The table lists the band gap and ionisation energy of 6 films with (110) faces. All values come from calculations with PBEsol+D3 in GPAW. A separate method, r2SCAN, supplies the relaxed crystal structures used here.

```
crystal       crystal structure    film  band gap (eV)  ionisation energy (eV)
TlBi(110)           zinc blende   4.8 Å          0.462                    4.13
AlSb(110)           zinc blende  13.2 Å          0.698                    4.88
AlP(110)            zinc blende  17.4 Å          1.105                    5.58
CaC2(110)                I4/mmm  10.8 Å          1.387                    4.96
GaAgSe2(110)              I-42d   4.2 Å          2.270                    6.05
Li2SiO3(110)             Cmc2_1   9.3 Å          4.315                    5.66
```

In most pairs of crystals, the one with the larger band gap also has the higher ionisation energy. Against the trend, the ionisation energy of CaC2(110) is lower than that of AlP(110), 4.96 eV against 5.58 eV, although its band gap is larger, 1.387 eV against 1.105 eV. The table places GaAgSe2(110) at the top in ionisation energy with 6.05 eV and TlBi(110) at the bottom with 4.13 eV.